What we had here were 19 films with (10-10) faces, and for each of them we calculated the density of states near the Fermi level and work function with PBE, using SIESTA 5.4.2. Before any of this, the crystal structures had been relaxed with PBEsol.

\begin{tabular}{lrrrr}
\hline
crystal & crystal structure & film & DOS within 0.2 eV of the Fermi level (states/eV per atom) & work function (eV) \\
\hline
Na2Li4InSb(10-10) & R-3m & 4.2 Å & 0.272 & 2.04 \\
Li6ZnAg(10-10) & R-3m & 3.9 Å & 0.449 & 2.07 \\
NbCu(10-10) & NiAs type & 3.4 Å & 2.243 & 2.60 \\
CaCdPb(10-10) & P-62m & 20.0 Å & 0.295 & 2.66 \\
Li2Mg3Au(10-10) & P-3m1 & 12.0 Å & 0.420 & 2.69 \\
Y2CO(10-10) & R-3m & 6.0 Å & 0.473 & 2.79 \\
Li5Al4(10-10) & P-3m1 & 7.7 Å & 0.344 & 3.09 \\
Zr2NbN3(10-10) & P-3m1 & 11.0 Å & 0.446 & 3.21 \\
ScTe(10-10) & NiAs type & 14.0 Å & 0.724 & 3.45 \\
W2Mo(10-10) & CdI2 type & 11.6 Å & 0.663 & 3.83 \\
ScAgGe(10-10) & P-62m & 3.9 Å & 1.018 & 3.84 \\
InNi(10-10) & P6/mmm & 16.5 Å & 0.623 & 3.91 \\
Ta2NbC3(10-10) & P-3m1 & 10.9 Å & 0.401 & 3.94 \\
AlNi(10-10) & R-3m & 7.0 Å & 0.526 & 4.15 \\
TiPdGe(10-10) & P-62m & 15.1 Å & 0.722 & 4.24 \\
MnCrTe2(10-10) & P-3m1 & 7.1 Å & 0.593 & 4.35 \\
CoPd(10-10) & R-3m & 5.3 Å & 1.130 & 4.43 \\
ReB2(10-10) & P6\_3/mmc & 7.5 Å & 0.301 & 4.70 \\
TaSiC2(10-10) & P6\_3mc & 8.3 Å & 0.189 & 4.76 \\
\hline
\end{tabular}

Looking down the density of states near the Fermi level column, NbCu(10-10) came out on top with 2.243 states/eV per atom, while TaSiC2(10-10) was at the other end with 0.189 states/eV per atom. The work functions and densities of states near the Fermi level in the table did not line up in any clear way. When we split the table, the 3 crystals that contain niobium averaged a density of states near the Fermi level of 1.030 states/eV per atom and the rest one of 0.546 states/eV per atom.